**Crystals that contain oxygen: effective hole mass, Poisson's ratio, transverse speed of sound and minimum direct gap**

This table holds calculated effective hole mass, Poisson's ratio, transverse speed of sound and minimum direct gap for 16 crystals that contain oxygen. The method is PBEsol, and the program is VASP 6.6.1.

```
crystal,structure,hole mass (mₑ),Poisson's ratio,transverse speed of sound (km/s),minimum direct gap (eV)
Y2AsPO8,I-4m2,3.5,0.3150,3.62,4.2
BaW2PbO8,I-4,2.8,0.3449,1.78,3.8
CdCO3,R-3c,1.6,0.3475,2.65,3.7
Si3SnO8,Cmmm,1.3,0.2438,5.59,3.3
ZrSO,P2_13,0.6,0.3315,3.29,3.0
Ti2SiGeO8,I-4m2,2.0,0.3230,4.53,2.8
YTaO4,Cmmm,2.3,0.3119,3.37,2.7
LaLuO3,P-6m2,1.7,0.3403,2.53,2.0
KLaSn2O6,P4/mmm,2.0,0.2645,3.72,2.0
Hf2GeSnO8,P2/m,1.7,0.2935,3.59,1.9
TiGe2SnO8,Cmmm,1.5,0.2790,4.40,1.9
Ti2GeSnO8,Immm,1.6,0.2899,4.39,1.5
CaZn3O4,I-42m,1.1,0.3919,2.46,1.5
Mg2Zn3CdO6,P31m,0.6,0.3693,2.71,1.2
MgCdO2,I-42d,0.8,0.3770,2.45,1.1
YAgSO,Pmm2,1.0,0.2917,2.56,1.1
```

- The highest Poisson's ratio belongs to CaZn3O4 (0.3919), the lowest to Si3SnO8 (0.2438).
- The Poisson's ratio is mostly lower where the transverse speed of sound is higher.
- Against this tendency, the transverse speed of sound of Ti2SiGeO8 exceeds that of YAgSO (4.53 km/s against 2.56 km/s), while its Poisson's ratio is higher: 0.3230 against 0.2917.
- Averaged over the 5 crystals that contain tin, the Poisson's ratio is 0.2741. Over the remaining crystals it is 0.3404.